Crystals of space group I4_1md: calculated bulk modulus and volume per atom

For 16 crystals of space group I4_1md, the bulk modulus and volume per atom were calculated with PBEsol, using the unnamed code, and are summarised in the table.

```
crystal	bulk modulus (GPa)	volume per atom (Å³)
NbVO4	228.2	10.8
LaIrGe	117.3	22.1
AlIrO4	251.6	9.7
TiMoN	195.9	11.8
HfNbCN	288.2	11.3
IrRuO4	293.2	10.4
GaIrO4	240.4	10.3
HfTiO4	219.7	11.4
InIrO4	209.2	11.7
VSiO4	274.1	8.7
MoSnO4	216.9	11.7
SnSiO4	215.2	10.0
TaP	220.0	15.4
NbAs	176.8	17.1
TiWN	269.6	11.7
NbP	202.1	15.6
```

A higher bulk modulus mostly goes with a smaller volume per atom. One departure from this is found for TiWN compared with SnSiO4. The bulk modulus is higher for TiWN (269.6 GPa against 215.2 GPa), but the volume per atom is larger (11.7 Å³ against 10.0 Å³). Of the crystals listed, IrRuO4 has the highest bulk modulus, at 293.2 GPa, and LaIrGe the lowest, at 117.3 GPa.